# Calculated band gaps of crystals of space group R3

The table lists band gaps for 19 crystals of space group R3, calculated with PBEsol0 in VASP. Structure relaxation precedes these calculations and uses PBE. The calculations do not produce the mean atomic mass. The formula determines it.

```json
[
  {"crystal": "Li2TaNbSe6", "mean atomic mass (u)": 76.16, "band gap (eV)": 1.4},
  {"crystal": "Li2ZrWO6", "mean atomic mass (u)": 38.49, "band gap (eV)": 5.1},
  {"crystal": "Li2WSnO6", "mean atomic mass (u)": 41.24, "band gap (eV)": 4.6},
  {"crystal": "Li2TaNbO6", "mean atomic mass (u)": 38.37, "band gap (eV)": 5.7},
  {"crystal": "Sc2AlGaO6", "mean atomic mass (u)": 28.26, "band gap (eV)": 6.9},
  {"crystal": "ScAl2BiO6", "mean atomic mass (u)": 40.39, "band gap (eV)": 4.8},
  {"crystal": "LaSc2AlO6", "mean atomic mass (u)": 35.18, "band gap (eV)": 6.5},
  {"crystal": "Li2TaNbS6", "mean atomic mass (u)": 48.01, "band gap (eV)": 2.1},
  {"crystal": "Si5SnC6", "mean atomic mass (u)": 27.60, "band gap (eV)": 3.9},
  {"crystal": "Mg2TiGeO6", "mean atomic mass (u)": 26.51, "band gap (eV)": 5.6},
  {"crystal": "Mg2HfSiO6", "mean atomic mass (u)": 35.12, "band gap (eV)": 7.3},
  {"crystal": "LaAl2BiO6", "mean atomic mass (u)": 49.78, "band gap (eV)": 5.1},
  {"crystal": "AlFeBiAsO6", "mean atomic mass (u)": 46.27, "band gap (eV)": 3.7},
  {"crystal": "Mg2SiSnO6", "mean atomic mass (u)": 29.14, "band gap (eV)": 5.8},
  {"crystal": "AlFeBi2O6", "mean atomic mass (u)": 59.68, "band gap (eV)": 3.8},
  {"crystal": "Sc2AlBiO6", "mean atomic mass (u)": 42.19, "band gap (eV)": 4.3},
  {"crystal": "Mg2TiSiO6", "mean atomic mass (u)": 22.06, "band gap (eV)": 5.8},
  {"crystal": "Mg2ZrSiO6", "mean atomic mass (u)": 26.39, "band gap (eV)": 7.1},
  {"crystal": "Li2TiWO6", "mean atomic mass (u)": 34.16, "band gap (eV)": 5.0}
]
```

The band gap ranges from 1.4 eV for Li2TaNbSe6 to 7.3 eV for Mg2HfSiO6. As a rule, where the band gap is larger, the mean atomic mass is lower. Not every pair follows the rule. The band gap of Li2TaNbO6 is larger than that of Si5SnC6, 5.7 eV against 3.9 eV, yet its mean atomic mass, 38.37 u, is higher than that of Si5SnC6, 27.60 u. Replacing one element by the next one down its group lowers the band gap each time: Li2TaNbO6 5.7 eV, Li2TaNbS6 2.1 eV, Li2TaNbSe6 1.4 eV.

These calculations do not show whether all of these crystals can be made. Some exist only on paper.